Calculated density of states near the Fermi level and distance to the site's neighbours of point defects in crystals that contain carbon

We report the density of states near the Fermi level and distance to the site's neighbours of 12 point defects in crystals that contain carbon. Every value results from a calculation with r2SCAN in the unnamed code.

| crystal | crystal structure | defect | DOS within 0.4 eV of the Fermi level (states/eV per atom) | mean distance to neighbours (Å) |
|---|---|---|---|---|
| Nb4V2C3 | C2/m | 12.5% W | 0.5 | 2.118 |
| Ti2CN | Pmmn | 6.25% Pb | 0.3 | 2.260 |
| Ta5NbC3 | Cm | 20% V | 0.3 | 2.082 |
| B13C2 | R-3m | O-doped, cell of 60 atoms | 0.1 | 1.898 |
| Hf2Ti3CN4 | R-3m | V-doped, cell of 40 atoms | 0.4 | 2.155 |
| WMoSi2C4 | P3m1 | Al-doped, cell of 32 atoms | 0.4 | 1.997 |
| Si2Ge2SnC | Cm | 25% Bi | 0.2 | 2.368 |
| Zr3HfC4 | Cmmm | Y-doped, −2.4% biaxial strain in the (110) plane, cell of 32 atoms | 0.1 | 2.391 |
| Si4Ge3C | Cm | N-doped, cell of 32 atoms | 0.1 | 2.146 |
| TiNbCN | R3m | 7.69% Cl | 0.3 | 2.480 |
| NbC | rock salt | W-doped, cell of 32 atoms | 0.4 | 2.213 |
| NbWSi2C4 | P3m1 | N-doped, cell of 32 atoms | 0.3 | 2.055 |

The distance to the site's neighbours and the density of states near the Fermi level show no clear relation in this table.